# Volume per atom and density for a set of crystals with the rutile structure

Listed below are the calculated volume per atom and density of 6 crystals with the rutile structure. The calculations were done with BLYP in VASP 6.6.1. The column with the mean atomic mass contains no calculated values. These follow from the formula of each crystal.

| crystal | mean atomic mass (u) | volume per atom (Å³) | density (g/cm³) |
|---|---|---|---|
| PbO2 | 79.73 | 15.51 | 8.536 |
| SnO2 | 50.24 | 13.01 | 6.412 |
| VO2 | 27.65 | 10.26 | 4.474 |
| HfO2 | 70.16 | 13.02 | 8.948 |
| MnF2 | 30.98 | 13.94 | 3.690 |
| CaCl2 | 36.99 | 30.28 | 2.029 |

The density is highest for HfO2 (8.948 g/cm³) and lowest for CaCl2 (2.029 g/cm³). Looking down the table, one sees that the density mostly follows the mean atomic mass: crystals with a higher mean atomic mass usually have a higher density. CaCl2 is an exception to this trend: its mean atomic mass is higher than that of VO2 (36.99 u against 27.65 u), yet its density is lower (2.029 g/cm³ against 4.474 g/cm³). The volume per atom is 30.28 Å³ for CaCl2 and 10.26 Å³ for VO2. Since density is mean atomic mass over volume per atom, this larger volume makes CaCl2 the less dense crystal even though its atoms are heavier on average.

With BLYP, volumes tend to come out slightly larger than measured, which makes the densities slightly too low.